Table of maximum atomic spin moments for crystals that contain chromium

The maximum atomic spin moments of 14 crystals that contain chromium are tabulated below. I obtained them from calculations with PBEsol, carried out in VASP 6.6.1. Before these calculations, all structures had been relaxed with PBE. Unlike the calculated columns, the mean atomic mass needs nothing beyond the formula. Calculations of this kind cannot tell me whether every crystal here can be made, and some are known only on paper.

```
crystal       structure  max. spin moment of an atom (μB)  mean atomic mass (u)
ScCr2CuS4        P4/mmm                              0.77                  42.6
NbCrP              Pnma                              1.36                  58.6
Cr2FeCoMo2B4       P2/m                              1.65                  45.4
Hf2TiCrN4          P2/m                              1.85                  64.1
CrFeCo2P2         P-62m                              1.86                  47.9
CrW4MoN6             P1                              2.00                  80.6
TiNb2CrN4          P2/m                              2.30                  42.7
HfCrMoN3           I4mm                              2.41                  61.4
CrFePt2P2         P-62m                              2.52                  93.3
Ti6CrAlC4         P-6m2                              2.53                  34.5
ZrCr3N4            Cmmm                              2.69                  37.9
Cr2S3               R-3                              2.97                  40.0
Cr4FeCuS8         F-43m                              3.00                  41.7
ZrCrAgTe4          P2/m                              3.02                 108.8
```

Comparing mean atomic mass with maximum atomic spin moment across these crystals gives no recognisable trend. No crystal in the table exceeds ZrCrAgTe4 in maximum atomic spin moment (3.02 μB), and none falls below ScCr2CuS4 (0.77 μB).